**Calculated mean nearest-neighbour distance and density of crystals that contain zirconium**

Listed: mean nearest-neighbour distance and density of 14 crystals that contain zirconium, computed with PBE in Quantum ESPRESSO. No calculation was needed for the mean atomic mass, which follows directly from the formula.

```
crystal            structure  mean nearest-neighbour distance (Å)  density (g/cm³)  mean atomic mass (u)
MgZrO3      cubic perovskite                                2.223            3.923                  32.7
ZrP2                    Pnma                                2.604            5.037                  51.1
NaLaZr2O6               Pmma                                2.151            5.323                  44.0
Zr2GaSi3                C2/m                                2.594            5.428                  56.1
YZrB4                   Pmmm                                2.092            5.556                  37.2
ZrTiMo2Si4              Pmm2                                2.587            5.802                  55.4
Zr2Si                 I4/mcm                                2.769            6.002                  70.2
ZrTiGe2               Pmn2_1                                2.655            6.699                  71.1
Zr2VCN2                 P3m1                                2.206            6.744                  45.6
BaZr2PbO6               Pmm2                                2.198            6.854                  62.3
Zr3Nb2C5              I4/mmm                                2.271            7.010                  52.0
Zr2MoN3                P-3m1                                2.240            7.752                  53.4
ZrMo2            cubic Laves                                2.844            8.550                  94.4
Zr2TiWN4              P4/mmm                                2.226            8.837                  58.8
```

A tendency is seen: as the mean atomic mass rises, the mean nearest-neighbour distance mostly rises with it. Against this trend, the mean nearest-neighbour distance of BaZr2PbO6 (2.198 Å) is smaller than that of ZrP2 (2.604 Å), even though the mean atomic mass of BaZr2PbO6 (62.3 u) is higher than that of ZrP2 (51.1 u).